The values in the table are computed ones: the band gaps of 13 crystals of space group Fm-3m, from LDA (VWN) runs in FLEUR. We did not relax the structures with the same method. They had been relaxed with PBE before these calculations. The mean atomic mass in the table is not a result of the calculations but follows directly from the formula.

```
crystal     mean atomic mass (u)  band gap (eV)
FeSn2H6                       33            0.0
Sr2NbAuO6                     56            0.0
Mn3Si                         48            0.0
LaH3                          35            0.0
Cs2InAgBr6                    97            0.0
Cs2InAgI6                    125            0.0
Cs2InAgCl6                    70            0.8
BaSrTi2O6                     42            1.7
BaTi2PbO6                     54            1.8
Ba2HfTiO6                     60            2.3
Ba2TiSnO6                     54            2.6
Sr2NbInO6                     48            3.6
Cs2LiYCl6                     57            4.7
```

Of the crystals in the table, 3 contain silver. Their mean band gap is 0.3 eV, while the others have a mean of 1.7 eV. Taken side by side, the band gap and the mean atomic mass of these crystals scatter without a clear pattern.